**Table of change in volume per atom and maximum atomic spin moment for point defects in crystals that contain tungsten**

I used the unnamed code with PBE+D3(BJ) to calculate the change in volume per atom and maximum atomic spin moment of 12 point defects in crystals that contain tungsten. The table collects the results.

```
crystal     crystal structure                      defect  change in volume (%)  max. spin moment of an atom (μB)
WMoSe2S2                P-6m2  Fe-doped, cell of 24 atoms                 -0.47                              1.85
WMoSeS3                  P3m1  Fe-doped, cell of 24 atoms                 -0.49                              1.79
W2SeS3                   C2/m  Fe-doped, cell of 24 atoms                 -0.45                              1.77
W4SeS7                   P3m1  Fe-doped, cell of 48 atoms                 -0.23                              1.75
WMo3Se3S5                  Pm  Fe-doped, cell of 24 atoms                 -0.49                              1.75
NbWSeS3                  P3m1  Cr-doped, cell of 24 atoms                 -1.68                              1.32
W3MoS8                   Imm2  Fe-doped, cell of 48 atoms                 -0.31                              1.15
Nb2W2Se3S5               P3m1                       25% V                 -0.30                              0.74
VWS4                    P-6m2  Ta-doped, cell of 24 atoms                  1.17                              0.67
VWSe2S2                  P3m1                    12.5% As                 -0.14                              0.65
VWSeS3                   P3m1                    11.1% Cl                 -0.29                              0.58
WMoS4                   P-3m1  Bi-doped, cell of 48 atoms                  2.29                              0.15
```

In most pairs of crystals, the one with the larger change in volume per atom has the smaller maximum atomic spin moment. I note Fe-doped WMoSe2S2 and Cr-doped NbWSeS3 as one departure from the rule. The change in volume per atom of Fe-doped WMoSe2S2 (-0.47 %) is larger than that of Cr-doped NbWSeS3 (-1.68 %), and still its maximum atomic spin moment, 1.85 μB, is larger than 1.32 μB. The maximum atomic spin moment of Fe-doped WMoSe2S2, 1.85 μB, is the largest in the table, and that of Bi-doped WMoS4, 0.15 μB, is the smallest.